In the following table, 6 crystals of space group Cmc2_1 are compared by their minimum direct gap, mean nearest-neighbour distance and formation energy. These values come from calculations with PBEsol in GPAW 26.7.0.

| crystal | minimum direct gap (eV) | mean nearest-neighbour distance (Å) | formation energy (eV/atom) |
|---|---|---|---|
| Cu2AuCl3 | 0.43 | 2.29 | -0.28 |
| Zn2CdS3 | 1.70 | 2.35 | -0.76 |
| Al3As2P | 1.89 | 2.40 | -0.47 |
| ZnGeO2 | 2.01 | 1.91 | -1.23 |
| Mg2CdSe2S | 2.05 | 2.50 | -1.05 |
| Mg3Ti2O7 | 2.90 | 1.94 | -2.92 |

Of the crystals in the table, Mg3Ti2O7 has the largest minimum direct gap, at 2.90 eV, and Cu2AuCl3 has the smallest minimum direct gap, at 0.43 eV. The minimum direct gap and the formation energy tend to move in opposite directions, so a larger minimum direct gap usually comes with a lower formation energy. An exception is Al3As2P: its minimum direct gap is larger than that of Zn2CdS3 (1.89 eV against 1.70 eV), yet its formation energy is higher (-0.47 eV/atom against -0.76 eV/atom).